For 10 point defects in crystals that contain silicon, we report the maximum atomic spin moment and gap between filled and empty levels as obtained from calculations with PBEsol, run in the unnamed plane-wave code.

<table>
<tr><th>crystal</th><th>crystal structure</th><th>defect</th><th>max. spin moment of an atom (μB)</th><th>gap between filled and empty levels (eV)</th></tr>
<tr><td>Si3GeO8</td><td>C2</td><td>Si vacancy (site 2 of 2), cell of 23 atoms</td><td>0.718</td><td>0.83</td></tr>
<tr><td>SnSiO4</td><td>Cmmm</td><td>3.12% N</td><td>0.608</td><td>1.04</td></tr>
<tr><td>Si2N2O</td><td>Cmc2_1</td><td>Si vacancy, cell of 29 atoms</td><td>0.572</td><td>0.13</td></tr>
<tr><td>Ba2SiO4</td><td>Pnma</td><td>Ba vacancy (20-fold site), cell of 27 atoms</td><td>0.326</td><td>0.00</td></tr>
<tr><td>HfSiO4</td><td>P-6m2</td><td>P-doped, cell of 36 atoms</td><td>0.321</td><td>1.03</td></tr>
<tr><td>ZnCu2SiS4</td><td>Pmn2_1</td><td>In-doped, cell of 32 atoms</td><td>0.206</td><td>0.00</td></tr>
<tr><td>SiO2</td><td>I-42d</td><td>Br-doped, cell of 24 atoms</td><td>0.082</td><td>0.62</td></tr>
<tr><td>Cd2SiGeO6</td><td>R3</td><td>Ga-doped, cell of 40 atoms</td><td>0.065</td><td>0.00</td></tr>
<tr><td>Si5GeN8</td><td>I-4</td><td>Ga-doped, cell of 56 atoms</td><td>0.056</td><td>0.00</td></tr>
<tr><td>Si3N4</td><td>I-43d</td><td>N vacancy, cell of 55 atoms</td><td>0.045</td><td>0.00</td></tr>
</table>

A close match in maximum atomic spin moment does not imply a close match in gap between filled and empty levels, as the comparison of the Ba vacancy in Ba2SiO4 and P-doped HfSiO4 shows: their maximum atomic spin moments are 0.326 μB and 0.321 μB, their gaps between filled and empty levels 0.00 eV and 1.03 eV. The maximum atomic spin moments and gaps between filled and empty levels in the table broadly rise together, so that a crystal with a larger maximum atomic spin moment usually also has a larger gap between filled and empty levels.

Set against Br-doped SiO2, the Ba vacancy in Ba2SiO4 breaks the pattern: with 0.326 μB its maximum atomic spin moment is larger than the 0.082 μB of Br-doped SiO2, but with 0.00 eV its gap between filled and empty levels is smaller than the 0.62 eV of Br-doped SiO2. The crystals the Si vacancy in Si2N2O and P-doped HfSiO4 likewise depart from the tendency. Although the Si vacancy in Si2N2O has the larger maximum atomic spin moment of the two, 0.572 μB against 0.321 μB for P-doped HfSiO4, it shows the smaller gap between filled and empty levels, 0.13 eV against 1.03 eV. Averaged over the 7 crystals that contain oxygen, the gap between filled and empty levels is 0.52 eV. For the remaining crystals the mean is 0.00 eV.